**Maximum shift of a host atom and defect formation energy of point defects in crystals that contain carbon**

Below, 11 point defects in crystals that contain carbon are listed together with their maximum shift of a host atom and defect formation energy. All values were obtained from calculations with r2SCAN in VASP 6.6.1.

```
crystal    crystal structure                                                     defect  max. shift of a host atom (Å)  defect formation energy (eV)
HfTiCN                   R3m                        Hf-on-Ti antisite, cell of 28 atoms                           0.04                        -0.189
HfTaC2                  R-3m                               Hf vacancy, cell of 27 atoms                           0.09                         6.098
Ta8C5                   R-3m                 Ta vacancy (4-fold site), cell of 25 atoms                           0.09                         4.119
Ta3NbC4                P-6m2                        Ta-on-Nb antisite, cell of 32 atoms                           0.02                        -0.004
HfC              zinc blende                               Hf vacancy, cell of 31 atoms                           0.33                         8.695
Ti4AlGeC2              P-6m2                               Al vacancy, cell of 31 atoms                           0.03                         3.148
ZrHf2CN2               P-3m1                          C-on-N antisite, cell of 24 atoms                           0.02                         1.484
Hf2NbC3               I4/mmm                        Nb-on-Hf antisite, cell of 30 atoms                           0.02                         0.933
Nb2CN                   R-3m                                N vacancy, cell of 27 atoms                           0.07                         1.706
Zr2HfCN2                P3m1  Hf-on-Zr antisite (next to 3 C and 3 N), cell of 24 atoms                           0.04                        -0.110
Zr3MoC4                 R-3m          Mo-on-Zr antisite (site 1 of 2), cell of 32 atoms                           0.25                         2.124
```

A general tendency is observed for the defect formation energy and the maximum shift of a host atom to rise together. An exception is formed by the C-on-N antisite in ZrHf2CN2 and the Hf-on-Ti antisite in HfTiCN: the C-on-N antisite in ZrHf2CN2 has the higher defect formation energy (1.484 eV against -0.189 eV), yet its maximum shift of a host atom is smaller (0.02 Å against 0.04 Å). The Al vacancy in Ti4AlGeC2 and the N vacancy in Nb2CN constitute a further case that runs counter to the tendency. The defect formation energy is higher for the Al vacancy in Ti4AlGeC2, at 3.148 eV versus 1.706 eV, whereas the maximum shift of a host atom is smaller for the Al vacancy in Ti4AlGeC2 (0.03 Å) than for the N vacancy in Nb2CN (0.07 Å). The defects are neutral, and their energies refer to atoms exchanged with the pure elements.